## Computed net spin moment per atom and mean nearest-neighbour distance for single layers that contain sulfur

The following table summarizes the net spin moment per atom and mean nearest-neighbour distance of 11 single layers that contain sulfur, as calculated with SIESTA at the PW91 level.

| crystal | net moment per atom (μB) | mean nearest-neighbour distance (Å) |
|---|---|---|
| ZrVS4 | 0.169 | 2.44 |
| HfVS4 | 0.169 | 2.43 |
| HfVSe2S2 | 0.185 | 2.50 |
| VPtSe2S2 | 0.174 | 2.46 |
| CrBi2Te2S2 | 0.571 | 2.83 |
| VSnSe2S2 | 0.159 | 2.50 |
| ZrTiMoS6 | 0.191 | 2.47 |
| ZrHfV2S8 | 0.169 | 2.43 |
| MnBi2Te2S2 | 0.714 | 2.85 |
| ZrVSe2S2 | 0.184 | 2.50 |
| NiBi2Te2S2 | 0.285 | 2.80 |

Crystals with a larger mean nearest-neighbour distance tend to have a larger net spin moment per atom as well. Contrary to this tendency, VSnSe2S2 has a larger mean nearest-neighbour distance than VPtSe2S2 (2.50 Å against 2.46 Å), while its net spin moment per atom is smaller (0.159 μB against 0.174 μB).